## Computed elastic constant C12, shear modulus and mean nearest-neighbour distance across crystals of space group Fm-3m

The table lists the elastic constant C12, shear modulus and mean nearest-neighbour distance of 13 crystals of space group Fm-3m, calculated with EAM in LAMMPS.

```
crystal  C12 (GPa)  shear modulus (GPa)  mean nearest-neighbour distance (Å)
Ni7Au        141.9                 69.5                               2.5434
AlAg7         87.9                 30.3                               2.8838
NiMo3        132.9                 96.7                               2.6832
NiW3         171.7                116.9                               2.6969
CuPt7        246.6                 73.8                               2.7358
Fe7Cu        106.4                 29.6                               2.5654
Ni7Pd        147.6                 75.5                               2.5318
Mg7Zr         45.0                 22.8                               3.1404
Al7Pt         79.8                 43.3                               2.8112
FeNi6Pt      171.1                 73.2                               2.5015
AuPt7        242.0                 52.4                               2.7857
Au7Pt        156.9                 28.4                               2.8705
Mg7Ti         40.5                 20.5                               3.1318
```

The shear modulus ranges from 20.5 GPa for Mg7Ti to 116.9 GPa for NiW3. Where the shear modulus is higher, the mean nearest-neighbour distance is usually smaller.

NiW3 and FeNi6Pt run against this tendency: NiW3 has the higher shear modulus (116.9 GPa against 73.2 GPa), yet its mean nearest-neighbour distance is larger (2.6969 Å against 2.5015 Å). For the 5 crystals that contain nickel, the mean shear modulus is 86.4 GPa. For the remaining crystals it is 37.6 GPa.